## Calculated density and degree of spin polarisation near the Fermi level for crystals that contain cobalt

This table holds density and degree of spin polarisation near the Fermi level for 9 crystals that contain cobalt. The values come from AM05 calculations run in VASP. The mean atomic mass needs no calculation, since the formula already fixes it.

| crystal | mean atomic mass (u) | density (g/cm³) | degree of spin polarisation (%) |
|---|---|---|---|
| CoPt (CsCl type) | 127.01 | 16.2 | 82.06 |
| AlCoAgPt (F-43m) | 97.22 | 11.7 | 41.78 |
| CoNi2Ru (F-43m) | 69.35 | 10.2 | 4.39 |
| Co5Pd (P-6m2) | 66.85 | 10.0 | 62.91 |
| FeCo3Ni3Pd (P4mm) | 64.39 | 9.7 | 67.65 |
| TiCo3 (Cu3Au type) | 56.17 | 8.4 | 36.51 |
| TiNbAl2Co4 (P4/mmm) | 53.81 | 7.2 | 44.27 |
| La2MnCoO6 (R-3) | 48.77 | 7.2 | 81.57 |
| CoNiSe2 (R-3m) | 68.89 | 6.7 | 57.01 |

For the degree of spin polarisation near the Fermi level, the two ends of the table are CoNi2Ru at 4.39 % and CoPt at 82.06 %. For these crystals, the degree of spin polarisation near the Fermi level and the mean atomic mass show no evident connection. Compare CoPt and La2MnCoO6. Their degrees of spin polarisation near the Fermi level are nearly equal (82.06 % against 81.57 %), yet the mean atomic mass of CoPt is 127.01 u and that of La2MnCoO6 is 48.77 u.